The table lists 19 crystals of space group P4mm. For each, the mean nearest-neighbour distance, formation energy and minimum direct gap come from r2SCAN calculations run in VASP 6.6.1.

| crystal | mean nearest-neighbour distance (Å) | formation energy (eV/atom) | minimum direct gap (eV) |
|---|---|---|---|
| Ca2LaSiP | 2.80 | −0.51 | 0.3 |
| BaCd2AsP | 2.77 | −0.64 | 0.8 |
| YScGa2N4 | 2.03 | −1.07 | 0.9 |
| WSO6 | 1.60 | −1.40 | 1.7 |
| SnPbCl2F2 | 2.67 | −1.90 | 3.5 |
| HfSnPb2O6 | 2.14 | −2.23 | 3.1 |
| W3MoO12 | 1.82 | −2.25 | 0.5 |
| CaHfPb2O6 | 2.15 | −2.32 | 2.1 |
| ZrTiGe2O6 | 1.98 | −2.38 | 2.8 |
| ZrGeO3 | 2.05 | −2.43 | 2.5 |
| ZrHfGe2O6 | 2.04 | −2.48 | 2.2 |
| NaTi2BiO6 | 1.95 | −2.68 | 2.9 |
| NaNbO3 | 2.03 | −2.78 | 3.1 |
| Na2TaNbO6 | 2.05 | −2.84 | 3.0 |
| NaHf2BiO6 | 2.10 | −2.91 | 3.4 |
| MgTiO3 | 1.88 | −3.03 | 3.7 |
| BaZrTiSnO6 | 2.08 | −3.03 | 2.4 |
| MgZrO3 | 2.01 | −3.07 | 3.2 |
| SrZrO3 | 2.19 | −3.60 | 4.2 |

The minimum direct gap and the formation energy mostly run opposite: where the minimum direct gap is larger, the formation energy tends to be lower. Compare SnPbCl2F2 with BaZrTiSnO6: minimum direct gap 3.5 eV against 2.4 eV, formation energy −1.90 eV/atom against −3.03 eV/atom. The minimum direct gap of SnPbCl2F2 is larger, and still its formation energy is higher. The minimum direct gap ranges from 0.3 eV for Ca2LaSiP to 4.2 eV for SrZrO3. Of the crystals, 15 contain oxygen. Their mean minimum direct gap is 2.7 eV, that of the others 1.4 eV.